### Crystals that contain tellurium: band gaps

We calculated the band gaps of 6 crystals that contain tellurium with evGW@r2SCAN, using VASP 6.6.1. The table collects the results. Before these calculations, the structures had been relaxed with r2SCAN+rVV10. Mean atomic mass comes straight from the formula, not from the calculations.

| crystal | structure | mean atomic mass (u) | band gap (eV) |
|---|---|---|---|
| Te2C | rutile | 89 | 2.212 |
| WTe2 | P6_3/mmc | 146 | 1.178 |
| ScGe2BiTe5 | P3m1 | 115 | 0.978 |
| ScGe2SbTe5 | P3m1 | 106 | 0.638 |
| Mo2TeSe2S | P3m1 | 85 | 1.081 |
| Sn2TeSe | Pmn2_1 | 111 | 0.744 |

The mean atomic mass and the band gap vary here without any clear connection.